# Electron affinity, mean nearest-neighbour distance, ionisation energy and surface energy of films with (11-20) faces that contain carbon

For 9 films with (11-20) faces that contain carbon, the electron affinity, mean nearest-neighbour distance, ionisation energy and surface energy listed here come from calculations with PBEsol, carried out in GPAW 26.7.0.

| crystal | crystal structure | film | electron affinity (eV) | mean nearest-neighbour distance (Å) | ionisation energy (eV) | surface energy (J/m²) |
|---|---|---|---|---|---|---|
| CsRb3CuIrC4(11-20) | P3m1 | 5.5 Å | 0.71 | 2.089 | 1.2 | 0.2 |
| HfC(11-20) | P6_3mc | 5.7 Å | 3.41 | 2.157 | 3.5 | 2.1 |
| LiBC(11-20) | P6_3/mmc | 5.5 Å | 3.39 | 1.709 | 4.3 | 2.9 |
| TiSiC2(11-20) | R3m | 7.9 Å | 3.63 | 1.889 | 4.3 | 2.1 |
| VGaC2(11-20) | P6_3mc | 5.0 Å | 4.18 | 1.883 | 4.5 | 2.1 |
| CdSiTeC(11-20) | P3m1 | 5.8 Å | 4.52 | 2.070 | 4.6 | 0.4 |
| VAlC2(11-20) | R3m | 9.8 Å | 3.86 | 1.870 | 4.6 | 2.2 |
| SiC2(11-20) | P-3m1 | 4.4 Å | 4.62 | 1.570 | 4.8 | 1.9 |
| BaMgC2O6(11-20) | R-3m | 10.1 Å | 2.73 | 1.498 | 6.6 | 0.8 |

At one end of the range stands BaMgC2O6(11-20), whose ionisation energy of 6.6 eV is the highest here. At the other end is CsRb3CuIrC4(11-20), with 1.2 eV. The mean nearest-neighbour distance and the ionisation energy tend to pull in opposite directions: where the mean nearest-neighbour distance is larger, the ionisation energy is usually lower. The comparison between CdSiTeC(11-20) and LiBC(11-20) breaks the pattern. The mean nearest-neighbour distance is 2.070 Å for CdSiTeC(11-20) and 1.709 Å for LiBC(11-20), but the ionisation energy of CdSiTeC(11-20), 4.6 eV, is higher than the 4.3 eV found for LiBC(11-20). CsRb3CuIrC4(11-20) and CdSiTeC(11-20) are almost identical in mean nearest-neighbour distance, at 2.089 Å and 2.070 Å, yet their ionisation energy differs clearly: 1.2 eV against 4.6 eV.